**Computed change in volume per atom and substitution energy for tin-doped crystals that contain nitrogen**

This table covers 14 tin-doped crystals that contain nitrogen. For each it gives change in volume per atom and substitution energy, as calculated with PBE using VASP.

```
crystal    crystal structure                      defect  change in volume (%)  substitution energy (eV)
Ge3N4                  I-43d  Sn-doped, cell of 28 atoms                   2.5                     0.990
MoN                 P6_3/mmc  Sn-doped, cell of 32 atoms                   2.5                     3.794
GaInN2                  P3m1  Sn-doped, cell of 36 atoms                   2.2                     1.356
Al2GaN3                   R3  Sn-doped, cell of 48 atoms                   2.0                     3.480
Sc2GaN3                P-3m1  Sn-doped, cell of 24 atoms                   2.0                     1.243
ScGaN2                  R-3m  Sn-doped, cell of 28 atoms                   2.0                     1.831
Ga4PN3                  P3m1  Sn-doped, cell of 32 atoms                   1.8                     2.272
HfTi2N3                P-3m1  Sn-doped, cell of 24 atoms                   1.8                     6.465
ZrN                rock salt  Sn-doped, cell of 32 atoms                   1.4                     6.012
Hf2TiN3               I4/mmm  Sn-doped, cell of 30 atoms                   1.0                     6.520
ScAl2InN4                I-4  Sn-doped, cell of 32 atoms                   0.8                     1.365
Zr2AlN              P6_3/mmc  Sn-doped, cell of 32 atoms                   0.6                    -0.299
Ca3SbN                 Pm-3m  Sn-doped, cell of 35 atoms                   0.2                     1.477
Sc2InN3                P-3m1  Sn-doped, cell of 36 atoms                  -0.2                     0.298
```

In this table, the substitution energy does not clearly track the change in volume per atom. The table can be split by whether the crystals contain gallium. The 5 that do have a mean change in volume per atom of 2.0 %. The others have a mean of 1.2 %. Compare Sn-doped GaInN2 and Sn-doped ScAl2InN4. Their substitution energy is almost equal (1.356 eV and 1.365 eV), but their change in volume per atom is not (2.2 % and 0.8 %).